# Table of density of states near the Fermi level and surface energy for films that contain sulfur

For 8 films that contain sulfur, density of states near the Fermi level and surface energy were computed with LDA, using SIESTA 5.4.2, and are collected below.

```
crystal,crystal structure,film,DOS within 0.2 eV of the Fermi level (states/eV per atom),surface energy (J/m²)
TiS(11-20),WC type,11.3 Å,0.813,2.26
Ni3S2(0001),R32,4.7 Å,1.303,1.85
NiS(10-10),NiAs type,8.8 Å,0.718,0.93
BaNiS2(100),P4/nmm,10.8 Å,0.539,0.91
PdS2(010),Pbca,8.4 Å,0.349,0.85
ScS(001),rock salt,12.9 Å,0.502,0.76
MnZnS2(110),P4/mmm,4.9 Å,0.320,0.57
ZnNiS4(010),P2_1/c,11.4 Å,0.459,0.56
```

Ni3S2(0001) has the highest density of states near the Fermi level of the set, 1.303 states/eV per atom, while the lowest density of states near the Fermi level is that of MnZnS2(110), 0.320 states/eV per atom. As a rule, though with exceptions, the density of states near the Fermi level is higher in crystals whose surface energy is higher. An exception is TiS(11-20) against Ni3S2(0001). Its surface energy is higher (2.26 J/m² against 1.85 J/m²), yet its density of states near the Fermi level is lower (0.813 states/eV per atom against 1.303 states/eV per atom).